The following table gives calculated defect formation energy, outward shift of the neighbours and maximum shift of a host atom for 19 point defects in crystals that contain aluminium. The calculations used PET-OMAD-S and were carried out with UPET 0.3.1.

| crystal | crystal structure | defect | defect formation energy (eV) | mean outward shift of neighbours (Å) | max. shift of a host atom (Å) |
|---|---|---|---|---|---|
| Sr2TaAlO6 | Fm-3m | Sr vacancy, cell of 39 atoms | 8.13 | 0.07 | 0.069 |
| AlGa2SbAs2 | Imm2 | As vacancy (next to 2 Al and 2 Ga), cell of 29 atoms | 3.19 | -0.40 | 0.542 |
| Al6PN5 | P3m1 | P-on-N antisite (site 1 of 5), cell of 36 atoms | 2.94 | 0.33 | 0.720 |
| AlGa2InSe6 | R3 | Ga vacancy (site 1 of 2), cell of 29 atoms | 2.75 | -0.04 | 0.447 |
| HfAl3 | I4/mmm | Al-on-Hf antisite, cell of 32 atoms | 2.59 | -0.02 | 0.065 |
| Ga3AlAs4 | I222 | Al-on-As antisite, +0.5% biaxial strain in the (100) plane, cell of 32 atoms | 2.54 | 0.04 | 0.098 |
| Ti3AlC | Pm-3m | C-on-Al antisite, cell of 35 atoms | 2.53 | 0.00 | 0.091 |
| LaYAl6 | P-6m2 | La vacancy, cell of 47 atoms | 2.51 | -0.24 | 0.323 |
| Ti4AlCdC2 | P-6m2 | Al vacancy, cell of 31 atoms | 2.51 | 0.00 | 0.032 |
| AlGa2P3 | Imm2 | P-on-Al antisite, cell of 30 atoms | 2.39 | -0.11 | 0.123 |
| ZrAl3 | I4/mmm | Al vacancy (site 3 of 3), cell of 39 atoms | 1.56 | -0.01 | 0.035 |
| MgAlAu2 | P6_3/mmc | Au-on-Al antisite, cell of 32 atoms | 0.89 | 0.11 | 0.114 |
| Al10WMo | P312 | W-on-Al antisite (site 4 of 5), cell of 36 atoms | 0.85 | 0.00 | 0.039 |
| Al5Cu4Ag | Cm | Cu vacancy (next to 2 Ag, 7 Al and 3 Cu), cell of 29 atoms | 0.82 | -0.03 | 0.104 |
| Al2Ga | C2/c | Al vacancy (site 2 of 2), cell of 35 atoms | 0.39 | -0.05 | 0.134 |
| Li2LaAl | Heusler | La vacancy, cell of 31 atoms | 0.13 | -0.52 | 0.518 |
| AlGaInSb3 | Cm | Ga-on-In antisite, cell of 36 atoms | -0.06 | -0.13 | 0.140 |
| Nb6AlGa | Pm-3 | Al-on-Nb antisite, cell of 32 atoms | -0.35 | 0.02 | 0.109 |
| TiTaAl6 | Cmmm | Ti-on-Ta antisite, cell of 32 atoms | -0.36 | -0.01 | 0.019 |

The outward shift of the neighbours does not follow the defect formation energy in any evident way within this set. The Sr vacancy in Sr2TaAlO6 shows the highest defect formation energy in the set, 8.13 eV, while the Ti-on-Ta antisite in TiTaAl6 shows the lowest, -0.36 eV.

Each defect is neutral. The reference for its energy is the exchange of atoms with the pure elements.